# Crystals of space group P6_3mc: calculated formation energy, volume per atom and density

Calculated values of the formation energy, volume per atom and density are presented for 8 crystals of space group P6_3mc. The calculations were carried out with SIESTA at the optB88-vdW level.

```
crystal   formation energy (eV/atom)  volume per atom (Å³)  density (g/cm³)
NbSiC2                        0.0596                12.638             4.76
Zn2SeS                       -0.8275                22.175             4.53
AlGa2N3                      -1.0853                11.490             5.02
AlGa2P3                      -0.5170                21.327             3.37
AlGa2As3                     -0.4306                24.100             4.49
VAlO4                        -2.7969                21.718             1.81
AlSbO4                       -1.6739                24.792             2.37
MoN                          -0.8146                10.238             8.92
```

On the whole, the data show an inverse tendency, with a lower density mostly found alongside a larger volume per atom. Zn2SeS and AlGa2P3 run counter to this tendency. The volume per atom of Zn2SeS (22.175 Å³) exceeds that of AlGa2P3 (21.327 Å³), whereas the density of Zn2SeS (4.53 g/cm³) is higher than that of AlGa2P3 (3.37 g/cm³). The higher density of Zn2SeS relative to AlGa2P3, despite its larger volume per atom, arises entirely from its heavier atoms, with a mean atomic mass of 60.45 u against 43.23 u. The tendency is broken too by AlGa2As3 relative to VAlO4: despite the larger volume per atom of AlGa2As3 (24.100 Å³, against 21.718 Å³ for VAlO4), the density of AlGa2As3 (4.49 g/cm³) is higher than that of VAlO4 (1.81 g/cm³). Although AlGa2As3 has the larger volume per atom, it is the denser of the two because its mean atomic mass (65.20 u) exceeds that of VAlO4 (23.65 u). A monotonic increase in the volume per atom is found for AlGa2N3 11.490 Å³, AlGa2P3 21.327 Å³, AlGa2As3 24.100 Å³, whose members differ by one element from the same group. Averaged over the 5 crystals that contain aluminium, the volume per atom is 20.685 Å³. For the other crystals the mean is 15.017 Å³.